**Densities of states near the Fermi level across crystals that contain silicon**

The table lists densities of states near the Fermi level for 13 crystals that contain silicon, calculated with PBE in Quantum ESPRESSO. The calculations use structures relaxed with PBEsol. Mean atomic masses follow from the chemical formulas and are not results of the calculations.

```
crystal             mean atomic mass (u)  DOS within 0.2 eV of the Fermi level (states/eV per atom)
WSi2 (I4/mmm)                      80.00                                                      0.084
SiGe2C (P3m1)                      46.34                                                      0.171
Si7C3 (Imm2)                       23.26                                                      0.175
NbSiAs (P4/nmm)                    65.30                                                      0.196
TaWSi4 (Cmmm)                      79.52                                                      0.232
Ni2SiGe (P2_1/m)                   54.53                                                      0.291
CoNiSi2 (Pmc2_1)                   43.45                                                      0.329
TiSiGe (F222)                      49.53                                                      0.364
TiRuSi4 (R-3m)                     43.55                                                      0.377
NbSi2 (P6_222)                     49.69                                                      0.389
Ni3Pd2RuSi3 (Amm2)                 63.80                                                      0.463
LaNi2Si3 (P6/mmm)                  56.76                                                      0.468
CrFe2Si (Heusler)                  47.94                                                      1.314
```

No clear link between the density of states near the Fermi level and the mean atomic mass appears here. The highest density of states near the Fermi level is found for CrFe2Si and the lowest density of states near the Fermi level for WSi2, at 1.314 states/eV per atom and 0.084 states/eV per atom.